### Point defects in crystals that contain carbon: substitution energy and maximum gap near the Fermi level

We consider 9 point defects in crystals that contain carbon. Their substitution energy and maximum gap near the Fermi level, given in the table, are results of PBEsol calculations carried out in ABINIT 10.8.3.

```
crystal   crystal structure                                                            defect  substitution energy (eV)  max. gap near the Fermi level (eV)
Si4SnC5                P3m1                                        Ga-doped, cell of 30 atoms                       2.0                                1.22
SiC                    P3m1                                        Al-doped, cell of 40 atoms                       1.8                                1.44
C                  I4_1/amd  B-doped, −1% biaxial strain in the (001) plane, cell of 32 atoms                       1.2                                3.71
Si5PbC6                  Cm                                        Ge-doped, cell of 24 atoms                       1.1                                0.67
SiSnC2                 P3m1                                        Al-doped, cell of 36 atoms                       0.8                                0.88
TiSiC2               P6_3mc                                        Zr-doped, cell of 32 atoms                       0.5                                1.04
SiSn3C4               P-43m                                         P-doped, cell of 32 atoms                       0.5                                1.18
Si8Ge3C5                P-4                                        As-doped, cell of 32 atoms                      -0.2                                0.21
SiCO4                C222_1                                        Al-doped, cell of 24 atoms                      -2.9                                6.23
```

The highest substitution energy in the table belongs to Ga-doped Si4SnC5 (2.0 eV), the lowest to Al-doped SiCO4 (-2.9 eV). For these crystals, knowing the maximum gap near the Fermi level tells us little about the substitution energy. The defect energies are for neutral defects, with atoms exchanged with the pure elements.